This entry records density of states near the Fermi level and Fermi velocity of 10 elemental crystals. The values were calculated with RPBE, using GPAW 26.7.0. Before these calculations, the structures had been relaxed with PBEsol.

| crystal | DOS within 0.2 eV of the Fermi level (states/eV per atom) | mean Fermi velocity (×10⁵ m/s) |
|---|---|---|
| Au (fcc) | 0.3 | 13.640 |
| Na (hcp) | 0.5 | 10.544 |
| Mg (hcp) | 0.3 | 10.371 |
| Ru (fcc) | 1.1 | 6.943 |
| Fe (bcc) | 0.9 | 4.188 |
| Hf (hcp) | 0.8 | 4.119 |
| Co (fcc) | 1.1 | 3.926 |
| Zr (hcp) | 1.0 | 3.395 |
| Ti (hcp) | 1.0 | 2.833 |
| Y (hcp) | 1.9 | 2.682 |

A tendency showed between Fermi velocity and density of states near the Fermi level: as one rose, the other mostly fell. Ru and Hf did not fit the tendency. Ru had the higher Fermi velocity, 6.943 ×10⁵ m/s against 4.119 ×10⁵ m/s, and still the higher density of states near the Fermi level, 1.1 states/eV per atom against 0.8 states/eV per atom.